For 13 crystals of space group I4/mcm, the volume per atom and density come from calculations with PBE in CP2K 2026.2. The table collects them.

```
crystal	volume per atom (Å³)	density (g/cm³)
LiInSe2	24.4	4.8
AlTlH4	12.1	5.4
InSe	29.3	5.5
InAgSe2	24.4	6.5
CdPbS2	23.6	6.7
Zr2Ni	18.4	7.3
Mn2B	8.9	7.5
In2Cu	20.6	7.9
SrTaNO2	13.2	7.9
In2Ag	23.5	8.0
HgPbS2	24.0	8.2
InAuSe2	23.8	8.2
In5Bi3	30.3	8.2
```

The data give no clear trend between the volume per atom and the density. We compute density from two numbers: the mean atomic mass and the volume per atom. The mass in u divided by the volume in Å³, times 1.6605, gives g/cm³. A similar volume per atom does not mean a similar density. CdPbS2 has 23.6 Å³ and InAuSe2 has 23.8 Å³, but their densities are 6.7 g/cm³ and 8.2 g/cm³. The mean density is 6.2 g/cm³ for the 4 crystals that contain selenium, and 7.5 g/cm³ for the others.